Density and volume per atom of crystals of three elements

Below are 17 crystals of three elements. Their density and volume per atom come from calculations with PBE in VASP. Unlike the other columns, the mean atomic mass is not calculated. It is taken from the formula.

```
crystal	structure	density (g/cm³)	mean atomic mass (u)	volume per atom (Å³)
CsP4F13	I-4	2.5	28	18.894
Li4TiO4	Cmcm	2.5	16	10.174
Ti2NbAl9	C2/m	3.7	36	15.954
Sr3BiP	P-6m2	3.8	101	43.528
GaAl3As4	P3m1	4.0	56	23.597
Si4PbC5	P3m1	5.3	38	11.943
ScCo2Si2	I4/mmm	5.3	44	13.665
Zn3CdTe4	P-43m	5.5	102	31.119
Ga2NiTe4	P-42m	5.7	101	29.566
Ti6GaSn	P-6m2	5.7	59	17.214
Al2CoNi	P4/mmm	6.0	43	11.895
ScAuTe2	R3m	6.0	124	34.282
CdSn2Se3	P-3m1	6.1	98	26.521
TiWO4	P2_1/c	7.3	49	11.155
SrHfO3	Amm2	7.4	63	14.182
Zr2NbN3	P-3m1	7.5	53	11.655
AlBi3N4	P-43m	8.1	89	18.171
```

Crystals with a higher mean atomic mass mostly have a larger volume per atom as well. This is a trend, not a strict rule. An exception is Zr2NbN3. Its mean atomic mass is higher than that of CsP4F13, at 53 u against 28 u. Its volume per atom is smaller, though, at 11.655 Å³ against 18.894 Å³.